**Elastic constant C33, longitudinal speed of sound and elastic constant C12 for crystals of space group R-3**

For this exercise, 14 crystals of space group R-3 were calculated with PBEsol in the unnamed plane-wave code, and the table gives their elastic constant C33, longitudinal speed of sound and elastic constant C12.

| crystal | C33 (GPa) | longitudinal speed of sound (km/s) | C12 (GPa) |
|---|---|---|---|
| RbPF6 | 34 | 2.614 | 6.56 |
| CoPtF6 | 91 | 3.522 | 4.92 |
| Ca2ScBiO6 | 148 | 6.293 | 110.27 |
| La2HfPbO6 | 119 | 4.451 | 109.66 |
| La2ZrPbO6 | 116 | 4.713 | 107.99 |
| La2TiPbO6 | 145 | 4.731 | 108.64 |
| NbGaF6 | 5 | 1.143 | -0.23 |
| GaInO3 | 273 | 6.462 | 159.99 |
| CaLa2MnO6 | 228 | 5.726 | 96.25 |
| Mg6TeSeO12 | 212 | 7.401 | 87.41 |
| MnCdC2O6 | 112 | 5.974 | 97.23 |
| ScGa3O6 | 249 | 7.232 | 140.36 |
| Sn | 53 | 3.067 | 30.67 |
| Ge | 106 | 4.567 | 38.65 |

Crystals with a higher elastic constant C33 mostly have a higher longitudinal speed of sound as well. Not every pair follows this. Although La2HfPbO6 has a higher elastic constant C33 than MnCdC2O6 (119 GPa against 112 GPa), its longitudinal speed of sound is lower (4.451 km/s against 5.974 km/s). The longitudinal speed of sound ranges from 1.143 km/s for NbGaF6 up to 7.401 km/s for Mg6TeSeO12.